# Table of density of states near the Fermi level, work function and surface energy for films that contain indium

We calculated the density of states near the Fermi level, work function and surface energy of 12 films that contain indium. The method was LDA, and the program was GPAW.

<table>
<tr><th>crystal</th><th>crystal structure</th><th>film</th><th>DOS within 0.2 eV of the Fermi level (states/eV per atom)</th><th>work function (eV)</th><th>surface energy (J/m²)</th></tr>
<tr><td>GaInSb2(11-20)</td><td>R3m</td><td>6.6 Å</td><td>0.1</td><td>4.8</td><td>0.582</td></tr>
<tr><td>Al3GaIn2As6(100)</td><td>C2/m</td><td>13.6 Å</td><td>0.3</td><td>4.6</td><td>0.657</td></tr>
<tr><td>In3Ni2(0001)</td><td>P-3m1</td><td>15.7 Å</td><td>0.3</td><td>4.5</td><td>1.353</td></tr>
<tr><td>GaInTe2(11-20)</td><td>R-3m</td><td>8.3 Å</td><td>0.4</td><td>4.8</td><td>0.401</td></tr>
<tr><td>InAu3(100)</td><td>Pmmn</td><td>9.4 Å</td><td>0.4</td><td>5.2</td><td>0.978</td></tr>
<tr><td>InSb(010)</td><td>Pmmn</td><td>17.5 Å</td><td>0.5</td><td>4.4</td><td>0.481</td></tr>
<tr><td>MgAl2InSi2(100)</td><td>Pmn2_1</td><td>4.0 Å</td><td>0.5</td><td>4.6</td><td>0.853</td></tr>
<tr><td>InIrBi(110)</td><td>half-Heusler</td><td>6.8 Å</td><td>0.7</td><td>4.6</td><td>0.980</td></tr>
<tr><td>InNi(10-10)</td><td>P6/mmm</td><td>10.4 Å</td><td>0.7</td><td>4.6</td><td>1.685</td></tr>
<tr><td>InCoCuAu(110)</td><td>F-43m</td><td>4.3 Å</td><td>1.2</td><td>4.8</td><td>1.353</td></tr>
<tr><td>In2CoNi(110)</td><td>P4/mmm</td><td>4.3 Å</td><td>1.3</td><td>4.6</td><td>1.357</td></tr>
<tr><td>Ti2InAg(110)</td><td>P4mm</td><td>4.6 Å</td><td>1.5</td><td>4.6</td><td>1.390</td></tr>
</table>

- The density of states near the Fermi level ranges from 0.1 states/eV per atom for GaInSb2(11-20) to 1.5 states/eV per atom for Ti2InAg(110).
- The density of states near the Fermi level and the surface energy tend to rise together. A higher density of states near the Fermi level usually comes with a higher surface energy.
- In3Ni2(0001) and InSb(010) are a counterexample. With 0.5 states/eV per atom against 0.3 states/eV per atom, InSb(010) has the higher density of states near the Fermi level. But its surface energy is lower: 0.481 J/m², against 1.353 J/m² for In3Ni2(0001).